### Table of degree of spin polarisation near the Fermi level, formation energy and maximum atomic spin moment for crystals that contain lanthanum

The values of degree of spin polarisation near the Fermi level, formation energy and maximum atomic spin moment in this table are calculated, not measured. They come from PBEsol runs in VASP for 12 crystals that contain lanthanum.

| crystal | structure | degree of spin polarisation (%) | formation energy (eV/atom) | max. spin moment of an atom (μB) |
|---|---|---|---|---|
| La2GaRuO6 | P4/mmm | 14.12 | -2.43 | 0.34 |
| La2FeSnS6 | Fm-3m | 80.99 | -1.03 | 1.51 |
| KLaHfFeO6 | F-43m | 100.00 | -2.63 | 1.64 |
| LaVN2 | P4/mmm | 77.76 | -0.56 | 1.78 |
| LaCrSi | P4/nmm | 34.47 | -0.35 | 2.25 |
| LaFeGe | P-62m | 27.98 | -0.33 | 2.47 |
| LaMn2Co3 | P6/mmm | 13.03 | 0.05 | 2.57 |
| La2FeO4 | I4/mmm | 42.24 | -2.78 | 2.58 |
| La3Mn3Al2C2 | P-4m2 | 16.55 | 0.20 | 3.26 |
| LaMg2Mn | P4/mmm | 12.96 | 0.22 | 3.52 |
| LaMnCu2 | P4/mmm | 21.26 | 0.15 | 3.59 |
| LaSm | R-3m | 70.68 | 0.01 | 5.61 |

The formation energy ranges from -2.78 eV/atom for La2FeO4 to 0.22 eV/atom for LaMg2Mn. A larger maximum atomic spin moment usually goes with a higher formation energy here. This is a tendency, not a strict rule. La2FeO4 has a larger maximum atomic spin moment than LaVN2, at 2.58 μB against 1.78 μB. Yet its formation energy is lower, at -2.78 eV/atom against -0.56 eV/atom. A similar maximum atomic spin moment does not mean a similar formation energy. LaMn2Co3 has 2.57 μB and 0.05 eV/atom, while La2FeO4 has 2.58 μB and -2.78 eV/atom.